# Crystals that contain potassium compared by Poisson's ratio, density, shear modulus and longitudinal speed of sound

The following values of the Poisson's ratio, density, shear modulus and longitudinal speed of sound refer to 11 crystals that contain potassium and were obtained from MACE-MPA-0 calculations performed with MACE.

| crystal | structure | Poisson's ratio | density (g/cm³) | shear modulus (GPa) | longitudinal speed of sound (km/s) |
|---|---|---|---|---|---|
| KNa7B4O10 | P1 | 0.299 | 2.5 | 21.3 | 5.50 |
| Rb3KSeS4 | R3m | 0.302 | 2.6 | 6.0 | 2.82 |
| Rb3K3Bi2 | P-6m2 | 0.345 | 3.3 | 3.5 | 2.11 |
| K4Zn3CdO6 | P1 | 0.317 | 4.0 | 24.3 | 4.75 |
| KTlI2 | P4/mmm | 0.297 | 5.1 | 6.6 | 2.11 |
| KLaZr2O6 | Pmm2 | 0.296 | 5.1 | 61.9 | 6.45 |
| K2TaVO6 | Fm-3m | 0.239 | 5.5 | 108.1 | 7.57 |
| K2TaNbO6 | P4/mmm | 0.235 | 5.6 | 107.2 | 7.42 |
| KGa9Co2 | P6/mmm | 0.283 | 6.0 | 29.6 | 4.03 |
| KTl2Bi3S6 | C2/m | 0.284 | 6.3 | 19.6 | 3.22 |
| KBaHfNbO6 | F-43m | 0.248 | 6.4 | 98.1 | 6.77 |

With 6.4 g/cm³, KBaHfNbO6 shows the highest density of the set, while KNa7B4O10, with 2.5 g/cm³, shows the lowest. In general, a higher Poisson's ratio goes together with a lower density in this set, although the relation is not strict.

One departure from this pattern concerns KTl2Bi3S6 and K2TaVO6. The Poisson's ratio of KTl2Bi3S6 is higher (0.284 against 0.239), while its density is higher (6.3 g/cm³ against 5.5 g/cm³). A further exception is Rb3K3Bi2, whose Poisson's ratio is higher than that of KNa7B4O10 (0.345 against 0.299), yet whose density, at 3.3 g/cm³, is higher than the 2.5 g/cm³ found for KNa7B4O10. Although the Poisson's ratio of KNa7B4O10 (0.299) is close to that of KTlI2 (0.297), their density values, 2.5 g/cm³ and 5.1 g/cm³, are distinctly different.

It should be kept in mind that calculations of this type say nothing about whether all of these crystals can be made. Some exist only on paper.